**Calculated band gaps of crystals of space group P3m1 that contain sulfur**

We calculated the band gaps of 13 crystals of space group P3m1 that contain sulfur with r2SCAN, using VASP, and collected the results in the table below. All structures had been relaxed with PBE before these calculations. No calculation was needed for the mean atomic mass. It is fixed by each formula.

```
crystal,band gap (eV),mean atomic mass (u)
Cd6SeS5,1.150,76.14
Cd2PbSeS2,1.549,95.85
Hg2SeS,0.000,128.05
CaTiSO2,1.615,30.40
Hg6SeS5,0.000,120.23
SnPb2Se2S,0.384,120.52
ZrHfTiS6,0.000,56.66
Ca2Zn2SeS3,2.016,48.26
ZnHgTeS,0.000,106.41
Cd4Hg2TeS5,0.000,94.89
ZnHgSeS,0.552,94.25
Hg4TeSe2S,0.000,140.00
Zn6SeS5,2.035,52.63
```

Ordering the crystals by rising band gap puts them roughly in order of falling mean atomic mass. Compare Cd2PbSeS2 and ZrHfTiS6. The band gap is 1.549 eV for Cd2PbSeS2 and 0.000 eV for ZrHfTiS6, so Cd2PbSeS2 has the larger band gap. Still, its mean atomic mass of 95.85 u is higher than the 56.66 u of ZrHfTiS6.

Going down the group, the band gap falls at each step: Zn6SeS5 2.035 eV, Cd6SeS5 1.150 eV, Hg6SeS5 0.000 eV. Crystals that contain mercury (6 of them) average 0.092 eV in band gap, against 1.250 eV for the remainder.

Whether every one of these crystals can actually be made is beyond what these calculations show. Some exist only on paper.